Table of computed mean nearest-neighbour distance and maximum atomic spin moment for single layers

For 7 single layers, the table reports the mean nearest-neighbour distance and maximum atomic spin moment. All entries come from PBE calculations that we run in VASP.

```json
[
  {"crystal": "Cr2ICl5", "mean nearest-neighbour distance (Å)": 2.4031, "max. spin moment of an atom (μB)": 2.9},
  {"crystal": "TiVS4", "mean nearest-neighbour distance (Å)": 2.3834, "max. spin moment of an atom (μB)": 0.9},
  {"crystal": "MnGaBiTe4", "mean nearest-neighbour distance (Å)": 2.8692, "max. spin moment of an atom (μB)": 4.0},
  {"crystal": "MnBiSbS4", "mean nearest-neighbour distance (Å)": 2.6609, "max. spin moment of an atom (μB)": 4.3},
  {"crystal": "Cr2I5Cl", "mean nearest-neighbour distance (Å)": 2.6040, "max. spin moment of an atom (μB)": 3.0},
  {"crystal": "NbCrSe4", "mean nearest-neighbour distance (Å)": 2.5285, "max. spin moment of an atom (μB)": 2.6},
  {"crystal": "FeCl2", "mean nearest-neighbour distance (Å)": 2.4687, "max. spin moment of an atom (μB)": 3.5}
]
```

With 2.8692 Å, MnGaBiTe4 reaches the largest mean nearest-neighbour distance of the set. TiVS4 marks the other end with 2.3834 Å. The mean nearest-neighbour distance and the maximum atomic spin moment follow a common trend: where the mean nearest-neighbour distance is larger, the maximum atomic spin moment is usually larger too. Compared with MnBiSbS4, MnGaBiTe4 has a larger mean nearest-neighbour distance (2.8692 Å against 2.6609 Å), yet a smaller maximum atomic spin moment (4.0 μB against 4.3 μB), contrary to the trend.